Reading a table of point defects in crystals that contain mercury: maximum shift of a host atom and maximum atomic spin moment

The table below lists the maximum shift of a host atom and maximum atomic spin moment of 6 point defects in crystals that contain mercury, all calculated with PBE in the unnamed code.

| crystal | crystal structure | defect | max. shift of a host atom (Å) | max. spin moment of an atom (μB) |
|---|---|---|---|---|
| Mg2ZnHgO4 | Amm2 | Mg vacancy, cell of 31 atoms | 0.5 | 0.3 |
| Hg2TeS | P-4m2 | Te-on-Hg antisite, −0.5% biaxial strain in the (001) plane, cell of 32 atoms | 0.4 | 0.4 |
| AlInHgSe2S2 | C2 | Hg vacancy, cell of 34 atoms | 0.3 | 0.3 |
| MnHgO3 | cubic perovskite | Hg-on-Mn antisite, cell of 40 atoms | 0.2 | 2.4 |
| MnHg | CsCl type | Hg-on-Mn antisite, cell of 32 atoms | 0.1 | 3.9 |
| FeHgPt2 | P4/mmm | Fe vacancy, cell of 31 atoms | 0.1 | 3.1 |

Crystals with a larger maximum shift of a host atom tend, on the whole, to have a smaller maximum atomic spin moment. This does not hold for every pair. Although the maximum shift of a host atom of the Te-on-Hg antisite in Hg2TeS (0.4 Å) is larger than that of the Hg vacancy in AlInHgSe2S2 (0.3 Å), the maximum atomic spin moment of the Te-on-Hg antisite in Hg2TeS is larger: 0.4 μB against 0.3 μB.